The transverse speed of sound, shear modulus, Poisson's ratio and elastic constant C44 shown here were calculated for 14 elemental crystals with VASP 6.6.1 at the PW91 level.

\begin{tabular}{lrrrrr}
\hline
crystal & structure & transverse speed of sound (km/s) & shear modulus (GPa) & Poisson's ratio & C44 (GPa) \\
\hline
Ir & fcc & 3.1 & 215.5 & 0.24 & 250 \\
Ru & fcc & 3.9 & 186.1 & 0.25 & 244 \\
Rh & fcc & 3.5 & 149.1 & 0.26 & 180 \\
W & bcc & 2.8 & 143.1 & 0.30 & 137 \\
Ni & fcc & 3.2 & 90.8 & 0.30 & 124 \\
Cu & fcc & 2.4 & 48.7 & 0.34 & 75 \\
Ta & bcc & 1.9 & 61.5 & 0.36 & 69 \\
Pd & fcc & 1.9 & 41.7 & 0.39 & 62 \\
Pt & fcc & 1.6 & 53.3 & 0.40 & 61 \\
Si & I4/mmm & 4.7 & 47.1 & 0.26 & 51 \\
Si & P6\_3/mmc & 5.2 & 62.2 & 0.22 & 49 \\
Ge & P4\_32\_12 & 2.7 & 41.3 & 0.18 & 43 \\
Au & fcc & 1.0 & 17.5 & 0.44 & 25 \\
Ba & bcc & 1.3 & 5.8 & 0.23 & 11 \\
\hline
\end{tabular}

A higher shear modulus tends to come with a higher elastic constant C44. Si (P6_3/mmc) and Cu go against this. Si (P6_3/mmc) has the higher shear modulus (62.2 GPa against 48.7 GPa), yet its elastic constant C44, 49 GPa, is lower than that of Cu, 75 GPa. Ir and Ba mark the two ends of the range in elastic constant C44, with 250 GPa and 11 GPa.